### Worked example: band gap, electron affinity and ionisation energy of films that contain gallium

Using PBE+D3 as implemented in SIESTA, the band gap, electron affinity and ionisation energy were calculated for 10 films that contain gallium. The results are shown below. The atomic positions and cell shapes come from an earlier relaxation with PBEsol.

```
crystal	crystal structure	film	band gap (eV)	electron affinity (eV)	ionisation energy (eV)
Al3Ga2SbAs4(11-20)	R3m	6.1 Å	0.156	4.81	4.97
AlGa2P3(100)	I-4m2	5.8 Å	0.406	4.99	5.40
GaBSbAs(11-20)	R3m	7.7 Å	0.657	4.16	4.82
GaIn2As2P(010)	Imm2	8.3 Å	0.984	3.79	4.78
Ga5InP6(010)	Cm	17.5 Å	1.030	4.19	5.22
Al2Ga3As5(010)	Cm	8.1 Å	1.096	3.93	5.02
GaAlAs2(11-20)	P3m1	10.0 Å	1.372	3.82	5.20
AlGaInN3(001)	P2_1	4.9 Å	1.385	4.38	5.77
AlGaO3(11-20)	R3c	7.3 Å	2.259	4.73	6.99
GaAlN2(100)	Pmn2_1	9.4 Å	2.534	3.25	5.78
```

Crystals with a larger band gap mostly have a higher ionisation energy as well. Check Al2Ga3As5(010) and AlGa2P3(100) for yourself. Al2Ga3As5(010) has the larger band gap (1.096 eV, against 0.406 eV for AlGa2P3(100)), yet its ionisation energy (5.02 eV) is lower than that of AlGa2P3(100) (5.40 eV). The largest band gap in the table is that of GaAlN2(100), at 2.534 eV. At the other end stands Al3Ga2SbAs4(11-20), with 0.156 eV.